**Computed longitudinal speed of sound and transverse speed of sound of crystals that contain scandium**

The table lists longitudinal speed of sound and transverse speed of sound for 17 crystals that contain scandium, calculated at the MACE-MPA-0 level with MACE.

<table>
<tr><th>crystal</th><th>longitudinal speed of sound (km/s)</th><th>transverse speed of sound (km/s)</th></tr>
<tr><td>Sc2AlGa (Cmmm)</td><td>5.78</td><td>3.322</td></tr>
<tr><td>ScNb2AlO8 (C222)</td><td>7.10</td><td>3.331</td></tr>
<tr><td>La2ScTiO6 (Fm-3m)</td><td>6.40</td><td>2.910</td></tr>
<tr><td>Sc2GaInO6 (P-3m1)</td><td>6.46</td><td>2.929</td></tr>
<tr><td>YScB4 (Immm)</td><td>9.24</td><td>5.781</td></tr>
<tr><td>LaSc2S4Br (P4/mmm)</td><td>4.96</td><td>2.272</td></tr>
<tr><td>Sc2PdPtSb2 (P-4m2)</td><td>4.45</td><td>2.303</td></tr>
<tr><td>Sc2B2S5O (C2)</td><td>6.15</td><td>3.154</td></tr>
<tr><td>ScHf4N5 (I4/m)</td><td>6.30</td><td>3.557</td></tr>
<tr><td>La2ScInO6 (P2_1/c)</td><td>6.13</td><td>3.248</td></tr>
<tr><td>Sc3HfAl2Ga2 (C2/m)</td><td>5.26</td><td>3.090</td></tr>
<tr><td>Ba2ScBiO6 (Fm-3m)</td><td>5.63</td><td>3.300</td></tr>
<tr><td>YSc4N5 (C2/m)</td><td>9.05</td><td>5.675</td></tr>
<tr><td>La5ScO9 (R3)</td><td>4.51</td><td>2.207</td></tr>
<tr><td>Sc2AlGaO6 (Cm)</td><td>7.37</td><td>3.782</td></tr>
<tr><td>LuYScAlO6 (R3)</td><td>6.68</td><td>3.619</td></tr>
<tr><td>MgSc4ZnS8 (F-43m)</td><td>6.07</td><td>3.047</td></tr>
</table>

A higher longitudinal speed of sound tends to go with a higher transverse speed of sound. Counter to this, the transverse speed of sound of La2ScTiO6 (2.910 km/s) is lower than that of Ba2ScBiO6 (3.300 km/s), although La2ScTiO6 has the higher longitudinal speed of sound (6.40 km/s against 5.63 km/s). Sc2GaInO6 likewise departs from the trend relative to Sc2AlGa, combining a higher longitudinal speed of sound (6.46 km/s vs. 5.78 km/s) with a lower transverse speed of sound (2.929 km/s vs. 3.322 km/s). The transverse speed of sound ranges from 2.207 km/s for La5ScO9 to 5.781 km/s for YScB4. Whether every one of these crystals can be made is not shown by these calculations. Some exist only on paper.